Using Quantum ESPRESSO 7.5 and LDA, we obtained the minimum direct gaps of 10 crystals of space group Cm that contain oxygen, listed in the table that follows. The crystal structures had been relaxed with r2SCAN before these calculations. The mean atomic mass listed alongside is simply derived from each formula.

```
crystal    mean atomic mass (u)  minimum direct gap (eV)
W3MoO12                   52.47                      1.1
Hf2Si2SO7                 46.43                      3.6
AlGaIn2O6                 42.23                      1.9
Ga3InO6                   42.00                      1.8
ZrHfTi2O8                 41.12                      2.9
HfTi3O8                   37.51                      2.5
Si2Sn2SO7                 36.47                      0.9
Sc3InO6                   34.57                      3.6
Zr2Si2SO7                 31.89                      3.1
Mg2SiGeO6                 24.53                      0.7
```

Of the crystals listed, 3 contain hafnium. Their minimum direct gap averages 3.0 eV, against 1.9 eV for the remaining ones. The mean atomic mass and the minimum direct gap vary largely independently of each other across the table.